The table lists 6 point defects in crystals that contain oxygen together with their maximum atomic spin moment and density of states near the Fermi level. All values were calculated with AM05 in SIESTA 5.4.2. These results rest on structures relaxed with PBEsol, which is another method than the one used here.

| crystal | crystal structure | defect | max. spin moment of an atom (μB) | DOS within 0.4 eV of the Fermi level (states/eV per atom) |
|---|---|---|---|---|
| V2O3 | R-3c | F-doped, cell of 40 atoms | 1.215 | 0.567 |
| ScMnAsO | P4/nmm | Cd-doped, cell of 32 atoms | 1.819 | 0.401 |
| VO2 | P4_2/mnm | V vacancy, cell of 23 atoms | 0.169 | 0.393 |
| Al2NiO4 | spinel | Zn-doped, cell of 28 atoms | 1.598 | 0.350 |
| KLaTaFeO6 | P4mm | O vacancy (site 2 of 4), cell of 29 atoms | 3.629 | 0.282 |
| Mg6ZnCrO8 | P4/mmm | O vacancy (next to 2 Cr and 4 Mg), cell of 31 atoms | 3.474 | 0.065 |

Sorting the rows by density of states near the Fermi level reveals a pattern. Crystals whose density of states near the Fermi level is higher tend to have a maximum atomic spin moment that is smaller, though not in every case. F-doped V2O3 and the V vacancy in VO2 go against this tendency. F-doped V2O3 has the higher density of states near the Fermi level of the two (0.567 states/eV per atom and 0.393 states/eV per atom), but its maximum atomic spin moment of 1.215 μB is larger than that of the V vacancy in VO2, which is 0.169 μB. The density of states near the Fermi level is highest for F-doped V2O3 (0.567 states/eV per atom) and lowest for the O vacancy in Mg6ZnCrO8 (0.065 states/eV per atom).